Table of band gap and net spin moment per atom for crystals that contain scandium

Below are band gap and net spin moment per atom of 6 crystals that contain scandium. We calculated them with VASP at the HSE06 level. Structure relaxation was done separately, with PBE. Note on the mass column: these values come from the formulas, not from the calculations.

| crystal | structure | mean atomic mass (u) | band gap (eV) | net moment per atom (μB) |
|---|---|---|---|---|
| ScFeBi2O6 | R3 | 61.48 | 3.3 | 0.50 |
| Sc2MnS4 | spinel | 39.01 | 1.9 | 0.71 |
| ScMn2BiO6 | R3 | 45.98 | 0.7 | 0.80 |
| LiScMn2O4 | Pmmm | 28.22 | 0.0 | 0.00 |
| ScCrO3 | R3c | 28.99 | 4.2 | 0.60 |
| ScFe2BiO6 | R3 | 46.16 | 3.0 | 0.00 |

The table shows no clear link between net spin moment per atom and mean atomic mass. Whether each of these crystals can be made is an open question here. These calculations do not answer it. Some have never been made.